# Defect formation energy, outward shift of the neighbours and maximum shift of a host atom for a set of point defects in crystals that contain silicon

We consider 15 point defects in crystals that contain silicon. Their defect formation energy, outward shift of the neighbours and maximum shift of a host atom, given in the table, are results of SevenNet-l3i5 calculations carried out in SevenNet.

| crystal | crystal structure | defect | defect formation energy (eV) | mean outward shift of neighbours (Å) | max. shift of a host atom (Å) |
|---|---|---|---|---|---|
| SiGe5N8 | I-4 | Si-on-Ge antisite (site 2 of 2), cell of 28 atoms | -2.410 | -0.1 | 0.09 |
| TiTaSi4 | F222 | Ti-on-Ta antisite, cell of 36 atoms | -0.363 | 0.0 | 0.04 |
| BaAlCdSi2 | P3m1 | Si vacancy (next to 1 Al and 3 Cd), cell of 29 atoms | -0.132 | -0.1 | 0.09 |
| SiGe7 | Amm2 | Ge-on-Si antisite, cell of 32 atoms | -0.012 | 0.1 | 0.06 |
| SiGeSn2 | R3m | Sn-on-Ge antisite, cell of 28 atoms | 0.274 | 0.1 | 0.14 |
| Si | diamond | Si vacancy, cell of 31 atoms | 2.214 | -0.3 | 0.25 |
| Ti3IrSi4 | Pmc2_1 | Ti vacancy (site 3 of 3), cell of 31 atoms | 2.291 | -0.2 | 0.42 |
| GeSiC2 | R3m | Ge-on-C antisite (next to 1 Ge and 3 Si), cell of 28 atoms | 2.372 | 0.3 | 0.35 |
| Si9Ge | R3m | Si vacancy (site 1 of 9), cell of 29 atoms | 2.460 | -0.2 | 0.37 |
| Si5Ge3 | R3m | Ge vacancy (site 3 of 3), cell of 31 atoms | 2.706 | -0.3 | 0.28 |
| Si6GeSn2C7 | P3m1 | C vacancy (site 7 of 7), cell of 47 atoms | 2.916 | 0.0 | 0.26 |
| ZrSi5N8 | I-4 | N vacancy (next to 2 Si), cell of 27 atoms | 3.337 | -0.1 | 0.35 |
| Si5GeN8 | R-3m | Si vacancy (4-fold site), cell of 27 atoms | 9.750 | 0.3 | 0.27 |
| Mg2SiGeN4 | Pc | Si vacancy, cell of 31 atoms | 11.348 | 0.2 | 0.40 |
| Si3GeO8 | C2/m | Si vacancy (site 1 of 2), cell of 35 atoms | 14.021 | 0.1 | 0.26 |

The highest defect formation energy in the table belongs to the Si vacancy in Si3GeO8 (14.021 eV), the lowest to the Si-on-Ge antisite in SiGe5N8 (-2.410 eV). A general tendency may be observed here: the larger the maximum shift of a host atom, the higher, as a rule, the defect formation energy. Consider, as a counterexample, the Ti vacancy in Ti3IrSi4 and the Si vacancy in Si3GeO8. The maximum shift of a host atom is 0.42 Å for the Ti vacancy in Ti3IrSi4 and 0.26 Å for the Si vacancy in Si3GeO8, whereas the defect formation energy is 2.291 eV and 14.021 eV, so the defect formation energy of the Ti vacancy in Ti3IrSi4 is lower despite its larger maximum shift of a host atom.